## Table of lattice parameter c, formation energy, density and volume per atom for crystals of space group Pmc2_1 that contain germanium

For 9 crystals of space group Pmc2_1 that contain germanium, lattice parameter c, formation energy, density and volume per atom were calculated with PET-OMat-S in UPET and are tabulated below.

| crystal | c (Å) | formation energy (eV/atom) | density (g/cm³) | volume per atom (Å³) |
|---|---|---|---|---|
| CoAgSiGe | 5.4839 | -0.059 | 7.3 | 15.2 |
| SiGeSn2N4 | 5.0537 | -0.219 | 6.0 | 13.7 |
| V2SiGe | 6.0356 | -0.237 | 6.0 | 13.9 |
| GaIr2Ge | 5.8633 | -0.293 | 14.1 | 15.5 |
| ZrCoGe2 | 6.2794 | -0.302 | 7.5 | 16.5 |
| CoPdGe2 | 5.5560 | -0.332 | 8.7 | 14.8 |
| NiPdSiGe | 5.5485 | -0.400 | 7.7 | 14.4 |
| PdPtGe2 | 5.7955 | -0.462 | 11.1 | 16.7 |
| PdPtSiGe | 5.6810 | -0.521 | 10.5 | 16.0 |

Values of volume per atom run from 13.7 Å³ (SiGeSn2N4) up to 16.7 Å³ (PdPtGe2). Broadly, a crystal with a higher density also has a larger volume per atom.

This does not hold for GaIr2Ge and ZrCoGe2. Although GaIr2Ge has the higher density (14.1 g/cm³ against 7.5 g/cm³), its volume per atom of 15.5 Å³ is smaller than the 16.5 Å³ of ZrCoGe2. Dividing the mean atomic mass (u) by the volume per atom (Å³) and multiplying by 1.6605 gives the density in g/cm³. The 5 crystals that contain silicon have a mean volume per atom of 14.6 Å³, the others one of 15.9 Å³.